Formation energy and degree of spin polarisation near the Fermi level of crystals of space group Pmm2 that contain gold, calculated values

I computed the formation energy and degree of spin polarisation near the Fermi level for 8 crystals of space group Pmm2 that contain gold with PBEsol, using VASP 6.6.1, and collect the results in the following table.

```json
[
  {"crystal": "InNi3Au3Sn", "formation energy (eV/atom)": 0.1484, "degree of spin polarisation (%)": 22},
  {"crystal": "CoAu2Pd3Sn2", "formation energy (eV/atom)": -0.2113, "degree of spin polarisation (%)": 38},
  {"crystal": "InCo3Au3Sn", "formation energy (eV/atom)": 0.2763, "degree of spin polarisation (%)": 53},
  {"crystal": "In2CoAu4Sn", "formation energy (eV/atom)": 0.0349, "degree of spin polarisation (%)": 58},
  {"crystal": "Co3Au3Sn2", "formation energy (eV/atom)": 0.1527, "degree of spin polarisation (%)": 62},
  {"crystal": "FeCoAu", "formation energy (eV/atom)": 0.1525, "degree of spin polarisation (%)": 68},
  {"crystal": "FeCo2Ni4Au", "formation energy (eV/atom)": 0.0418, "degree of spin polarisation (%)": 68},
  {"crystal": "Cr2AuBiO6", "formation energy (eV/atom)": -1.2816, "degree of spin polarisation (%)": 99}
]
```

- The formation energy ranges from -1.2816 eV/atom for Cr2AuBiO6 up to 0.2763 eV/atom for InCo3Au3Sn.
- Sorting the crystals by degree of spin polarisation near the Fermi level does not bring their formation energy into any recognisable order.
- The mean formation energy is 0.0802 eV/atom among the 5 crystals that contain tin and -0.3624 eV/atom among the others.